The table below lists the density of states near the Fermi level and formation energy of 13 crystals that contain strontium, all calculated with PBEsol in VASP.

| crystal | DOS within 0.2 eV of the Fermi level (states/eV per atom) | formation energy (eV/atom) |
|---|---|---|
| SrLi3AuSb2 (R3m) | 0.077 | -0.7267 |
| Sr2VGaO6 (P4/mmm) | 0.093 | -2.6292 |
| SrAuH3 (cubic perovskite) | 0.145 | -0.3701 |
| SrAl2Si2 (P-3m1) | 0.151 | -0.3041 |
| BaSrTiNbO6 (P4mm) | 0.196 | -3.1310 |
| SrMg4Si3 (P4/mmm) | 0.207 | -0.2872 |
| SrEuGa8 (C2/m) | 0.352 | -0.4662 |
| SrHgF3 (R3c) | 0.358 | -2.5580 |
| SrTiNi2P2 (R3m) | 0.388 | -0.7846 |
| Sr2VCoO6 (P4/mmm) | 0.414 | -2.4193 |
| Sr2HgOsO6 (Fm-3m) | 0.440 | -1.5993 |
| SrHfBr2 (P-3m1) | 0.459 | -0.8109 |
| SrVBi2 (I4/mmm) | 0.565 | -0.2299 |

Between the density of states near the Fermi level and the formation energy no clear relation can be seen in this table. In density of states near the Fermi level, SrEuGa8 and SrHgF3 are almost alike, at 0.352 states/eV per atom and 0.358 states/eV per atom. In formation energy they are not: SrEuGa8 has -0.4662 eV/atom, SrHgF3 has -2.5580 eV/atom.

These calculations do not tell us whether every crystal listed can be made. Some of them have so far existed only on paper.